Crystals that contain sulfur compared by band gaps

For 16 crystals that contain sulfur, the following table gives the band gaps as calculated with LDA in ABINIT 10.8.3. The atomic positions and cell shapes were relaxed in advance, using PBE+D3(BJ). The mean atomic mass is included for reference and follows from the formula alone.

| crystal | structure | band gap (eV) | mean atomic mass (u) |
|---|---|---|---|
| Al2S3 | P-3m1 | 0.862 | 30.03 |
| NiSO | R3m | 0.000 | 35.58 |
| Al4TeSeS2 | P3m1 | 0.252 | 47.33 |
| MoS2 | R3m | 0.690 | 53.36 |
| HfTiS4 | P2/m | 0.000 | 59.10 |
| SnS2 | I-42d | 1.410 | 60.94 |
| GaInS2 | Pm | 0.824 | 62.17 |
| In2S3 | P-3m1 | 0.323 | 65.16 |
| ZrHfS4 | P2/m | 0.578 | 66.33 |
| WMoS4 | Pm | 0.767 | 68.01 |
| Ga4TeSeS2 | P3m1 | 0.000 | 68.70 |
| ZrPtS4 | P2/m | 0.476 | 69.09 |
| LiTa2S4 | P-3m1 | 0.000 | 71.01 |
| Mo4Se5S3 | P3m1 | 0.547 | 72.90 |
| WSeS | P-3m1 | 0.654 | 98.29 |
| Ta2Pt2Se7S | Pm | 0.000 | 111.41 |

For these crystals, the band gap and the mean atomic mass appear to vary independently of each other.